Using MACE 0.3.16 with MACE-MPA-0, I calculated the mean nearest-neighbour distance and density of 10 crystals of space group I4_1md that contain sulfur, as listed below. The mean atomic mass was not a result of the calculations but followed from the formula.

```
crystal  mean atomic mass (u)  mean nearest-neighbour distance (Å)  density (g/cm³)
TiVS4                   37.84                               2.3207             3.41
VGeS4                   41.97                               2.3134             3.69
As2TeS2                 68.31                               2.3651             3.95
Ga2TeS2                 66.23                               2.3790             4.03
Ba2S3                   74.17                               2.7253             4.10
TiS                     39.96                               2.4787             4.48
NaLuSeS                 77.25                               2.7158             5.59
NaBiSO                  70.01                               2.4731             5.97
NbS                     62.48                               2.5065             6.68
TaS                    106.50                               2.4975            11.63
```

Of all the crystals in the table, TaS came out with the highest density, 11.63 g/cm³, while TiVS4 came out with the lowest density, 3.41 g/cm³. There was a general tendency for a higher density to go with a larger mean nearest-neighbour distance. This did not hold for NaBiSO compared with Ba2S3. With a higher density of 5.97 g/cm³ against 4.10 g/cm³, NaBiSO still had a smaller mean nearest-neighbour distance, 2.4731 Å against 2.7253 Å. Another exception was TaS. Its density of 11.63 g/cm³ was higher than the 5.59 g/cm³ of NaLuSeS, but its mean nearest-neighbour distance, 2.4975 Å, was smaller than the 2.7158 Å of NaLuSeS.